### Crystals of two elements: elastic constant C11, elastic constant C44 and Young's modulus from calculation

This table reports the elastic constant C11, elastic constant C44 and Young's modulus of 9 crystals of two elements, calculated with GFN1-xTB using tblite.

```
crystal,structure,C11 (GPa),C44 (GPa),Young's modulus (GPa)
BeSe,wurtzite,187.95,59,165
V2C,Fd-3m,175.95,47,115
Ge7C,P-43m,125.34,41,95
SiGe,P-3m1,137.86,30,99
SiGe,P6_3mc,132.40,29,95
Si2Sn,P3m1,107.93,25,79
GeSn9,R3m,86.54,17,50
Pt7Sn,Fm-3m,235.12,9,39
Ge5C3,P3m1,202.15,7,64
```

Of all entries, Pt7Sn has the lowest Young's modulus at 39 GPa, whereas BeSe reaches 165 GPa, the highest Young's modulus listed. Moving to entries with a higher Young's modulus, one usually finds that the elastic constant C44 is higher as well. An exception is SiGe (P-3m1): its Young's modulus (99 GPa) is higher than that of Ge7C (95 GPa), yet its elastic constant C44, 30 GPa, is lower than that of Ge7C (41 GPa). On average, crystals that contain tin (3 of them) show a Young's modulus of 56 GPa, and the others one of 106 GPa.